Computed degree of spin polarisation near the Fermi level and Fermi velocity for a set of crystals of two elements

The degree of spin polarisation near the Fermi level and Fermi velocity given here for 18 crystals of two elements were obtained by calculation, with PBEsol as the method and the unnamed code as the code.

| crystal | degree of spin polarisation (%) | mean Fermi velocity (×10⁵ m/s) |
|---|---|---|
| MgTi (P4/mmm) | 5.8 | 3.1 |
| CoRu (P4/mmm) | 14.5 | 4.0 |
| VTe2 (CdI2 type) | 0.5 | 3.2 |
| CrSi2 (fluorite) | 13.6 | 4.0 |
| VPd3 (I4/mmm) | 20.1 | 2.9 |
| VRh (CsCl type) | 50.0 | 2.9 |
| ErMg (CsCl type) | 73.4 | 0.9 |
| Ni2Pt (Immm) | 68.0 | 2.7 |
| CoPt (CsCl type) | 82.2 | 2.3 |
| MnW (CsCl type) | 52.9 | 2.9 |
| CoRh (R-3m) | 12.9 | 3.5 |
| CoW (CsCl type) | 38.2 | 2.8 |
| TiAu (Pmma) | 8.3 | 3.2 |
| VCl2 (fluorite) | 100.0 | 2.1 |
| ThGd (CsCl type) | 19.1 | 3.2 |
| FePt (P4/mmm) | 34.8 | 5.1 |
| AlCo (R-3m) | 26.8 | 3.5 |
| InNi3 (Cu3Au type) | 44.9 | 2.3 |

In general, a higher degree of spin polarisation near the Fermi level goes along with a lower Fermi velocity in these crystals, with some exceptions. The comparison between FePt and MgTi departs from this pattern, since FePt has the higher degree of spin polarisation near the Fermi level, 34.8 % against 5.8 %, while its Fermi velocity is higher, 5.1 ×10⁵ m/s against 3.1 ×10⁵ m/s. A mean degree of spin polarisation near the Fermi level of 61.7 % is found for the 3 crystals that contain platinum, and one of 32.1 % for the remaining crystals. Looking at the degree of spin polarisation near the Fermi level column, VCl2 stands at the top with 100.0 %, whereas VTe2, at 0.5 %, has the lowest degree of spin polarisation near the Fermi level of the table.